### Table of c-axis Drude plasma energy, Debye temperature and Poisson's ratio for crystals that contain copper

For 12 crystals that contain copper, the c-axis Drude plasma energy, Debye temperature and Poisson's ratio were calculated with PBEsol using Quantum ESPRESSO, and the results are collected below.

| crystal | structure | c-axis Drude plasma energy (eV) | elastic Debye temperature (K) | Poisson's ratio |
|---|---|---|---|---|
| Al3Cu | I4/mmm | 10.1 | 406.08 | 0.3410 |
| AlCu | NiAs type | 6.4 | 433.39 | 0.3110 |
| CuIr | P4/mmm | 6.4 | 320.76 | 0.3576 |
| AlCu | WC type | 6.3 | 432.63 | 0.3121 |
| CuRh | P4/mmm | 5.9 | 352.51 | 0.3668 |
| NiCu | R-3m | 4.8 | 451.93 | 0.3185 |
| CuIr | WC type | 4.5 | 345.52 | 0.3396 |
| ZnNiCu2 | P4/mmm | 4.4 | 422.99 | 0.3128 |
| TiCu | P4/nmm | 4.0 | 446.59 | 0.2983 |
| Ti2GaCu | P4/mmm | 3.4 | 414.76 | 0.3091 |
| Hf2Cu | I4/mmm | 3.3 | 275.52 | 0.3012 |
| Ti2AlCu | P4/mmm | 3.1 | 474.62 | 0.2889 |

The highest c-axis Drude plasma energy in the table belongs to Al3Cu (10.1 eV), the lowest c-axis Drude plasma energy to Ti2AlCu (3.1 eV). Crystals with a higher Poisson's ratio tend to have a higher c-axis Drude plasma energy as well. CuIr (WC type) runs against this trend: its Poisson's ratio is higher than that of AlCu (NiAs type) (0.3396 against 0.3110), yet its c-axis Drude plasma energy is lower (4.5 eV against 6.4 eV). A mean c-axis Drude plasma energy of 3.5 eV holds for the 3 crystals that contain titanium, compared with 5.8 eV for the remaining ones.